For this exercise I calculated the minimum direct gap and volume per atom of 19 crystals that contain zirconium with PBE, running Quantum ESPRESSO 7.5, and collected the results in the table below. Only the mean atomic mass is not a calculated result here. The formula determines it.

<table>
<tr><th>crystal</th><th>minimum direct gap (eV)</th><th>volume per atom (Å³)</th><th>mean atomic mass (u)</th></tr>
<tr><td>ZrHf2TiS8 (C222)</td><td>0.2</td><td>23.215</td><td>62.71</td></tr>
<tr><td>Zr2HfTiS8 (P-4m2)</td><td>0.4</td><td>20.165</td><td>55.44</td></tr>
<tr><td>ZrTlCuS3 (Cmcm)</td><td>0.7</td><td>22.010</td><td>75.89</td></tr>
<tr><td>ZrC (P6_3mc)</td><td>0.7</td><td>16.396</td><td>51.62</td></tr>
<tr><td>Zr3HfS8 (P-43m)</td><td>1.0</td><td>20.680</td><td>59.05</td></tr>
<tr><td>Zr2NiPtSn2 (R3m)</td><td>1.0</td><td>20.687</td><td>112.27</td></tr>
<tr><td>BaZrS3 (Pnma)</td><td>1.0</td><td>25.271</td><td>64.95</td></tr>
<tr><td>MgZrO3 (cubic perovskite)</td><td>1.1</td><td>13.845</td><td>32.71</td></tr>
<tr><td>ZrGeO4 (Pmn2_1)</td><td>1.8</td><td>11.421</td><td>37.98</td></tr>
<tr><td>ZrTi3O8 (Cmmm)</td><td>2.1</td><td>11.258</td><td>30.23</td></tr>
<tr><td>SrCaZrTiO6 (F-43m)</td><td>2.5</td><td>13.054</td><td>36.28</td></tr>
<tr><td>Sr2ZrSnO6 (Pmna)</td><td>2.5</td><td>13.946</td><td>48.12</td></tr>
<tr><td>SrZrTiPbO6 (F-43m)</td><td>2.5</td><td>13.415</td><td>52.99</td></tr>
<tr><td>Ba3ZrTi2O9 (Pmm2)</td><td>2.6</td><td>14.038</td><td>49.53</td></tr>
<tr><td>ZrHfPb2O6 (I4mm)</td><td>2.7</td><td>14.791</td><td>78.01</td></tr>
<tr><td>ZrGeO4 (I-4m2)</td><td>3.2</td><td>12.819</td><td>37.98</td></tr>
<tr><td>BaZr2PbO6 (I-42m)</td><td>3.4</td><td>14.778</td><td>62.30</td></tr>
<tr><td>Zr2HfO6 (I4/mmm)</td><td>3.6</td><td>11.101</td><td>50.77</td></tr>
<tr><td>Y2MgZrO6 (P2_1/c)</td><td>3.9</td><td>12.432</td><td>38.93</td></tr>
</table>

No crystal in the table has a volume per atom above that of BaZrS3 (25.271 Å³) or below that of Zr2HfO6 (11.101 Å³). On the whole, volume per atom rises with mean atomic mass in this table, though not in every case.

There are exceptions, such as Zr2HfO6 and MgZrO3: Zr2HfO6 has the higher mean atomic mass (50.77 u against 32.71 u), yet its volume per atom is smaller (11.101 Å³ against 13.845 Å³). With mean atomic mass values of 62.71 u and 62.30 u, ZrHf2TiS8 and BaZr2PbO6 are hard to tell apart by mean atomic mass. Their volume per atom separates them clearly, 23.215 Å³ against 14.778 Å³. A mean volume per atom of 22.268 Å³ holds for the 5 crystals that contain sulfur, and one of 13.856 Å³ for all others.